## Calculated effective electron mass and effective hole mass: crystals that contain indium

The table below collects the effective electron mass and effective hole mass for 12 crystals that contain indium, computed with r2SCAN in VASP. For the structures, we used ones already relaxed with PBE+D3(BJ), a separate method from the one used here. One column doesn't come from the calculations at all. The mean atomic mass follows directly from each formula.

| crystal | electron mass (mₑ) | mean atomic mass (u) | hole mass (mₑ) |
|---|---|---|---|
| InAgI4 (P2/m) | 0.741 | 122 | 0.86 |
| AlGa2InTe4 (P3m1) | 0.287 | 99 | 0.25 |
| In4TeSe2S (P3m1) | 0.101 | 97 | 0.19 |
| In4TeSe2S (R3m) | 0.094 | 97 | 0.17 |
| InSbSe3 (R3m) | 0.181 | 95 | 0.41 |
| In4Se3S (P3m1) | 0.122 | 91 | 0.23 |
| GaInSe2 (R3m) | 0.111 | 86 | 0.21 |
| GaIn3Se3S (P3m1) | 0.124 | 85 | 0.24 |
| MgIn2Se4 (R-3m) | 0.132 | 81 | 1.64 |
| Ga3InSe4 (P3m1) | 0.122 | 80 | 0.24 |
| GaInS2 (P-6m2) | 0.186 | 62 | 0.41 |
| AlGa2InS4 (P3m1) | 0.693 | 51 | 0.62 |

Of all the crystals here, MgIn2Se4 gives the largest effective hole mass, 1.64 mₑ, and In4TeSe2S (R3m) the smallest effective hole mass, 0.17 mₑ. Most of the time, the crystal with the larger effective electron mass is also the one with the larger effective hole mass. One exception is AlGa2InTe4 against MgIn2Se4: AlGa2InTe4 has the larger effective electron mass (0.287 mₑ against 0.132 mₑ), yet its effective hole mass is smaller, 0.25 mₑ against 1.64 mₑ.